Computed band gaps for crystals that contain sulfur

For 8 crystals that contain sulfur, the table gives the band gaps as calculated with PBE in GPAW with local orbitals. The structures come from a prior relaxation with PBEsol. Unlike the other columns, the mean atomic mass comes directly from the formula rather than from the calculations.

```json
[
  {"crystal": "MgS", "structure": "P6_3mc", "band gap (eV)": 3.4, "mean atomic mass (u)": 28.18},
  {"crystal": "ZrTiS4", "structure": "P2_1/m", "band gap (eV)": 0.5, "mean atomic mass (u)": 44.56},
  {"crystal": "Sc2PbS4", "structure": "Pnma", "band gap (eV)": 1.6, "mean atomic mass (u)": 60.76},
  {"crystal": "FeSbS", "structure": "P2_1/c", "band gap (eV)": 0.6, "mean atomic mass (u)": 69.89},
  {"crystal": "WS3", "structure": "Imma", "band gap (eV)": 0.0, "mean atomic mass (u)": 70.00},
  {"crystal": "HgS", "structure": "wurtzite", "band gap (eV)": 0.0, "mean atomic mass (u)": 116.33},
  {"crystal": "SnPb3TeSe2S", "structure": "Fmm2", "band gap (eV)": 0.0, "mean atomic mass (u)": 132.24},
  {"crystal": "SnPb3TeSe2S", "structure": "Fmmm", "band gap (eV)": 0.0, "mean atomic mass (u)": 132.24}
]
```

A higher mean atomic mass largely goes together with a smaller band gap, though not for every pair of crystals. The tendency does not hold for Sc2PbS4 and ZrTiS4. With a mean atomic mass of 60.76 u, Sc2PbS4 exceeds ZrTiS4 (44.56 u) in this respect, but its band gap of 1.6 eV is larger than that of ZrTiS4, which is 0.5 eV.

Calculations with PBE usually give band gaps below the measured values.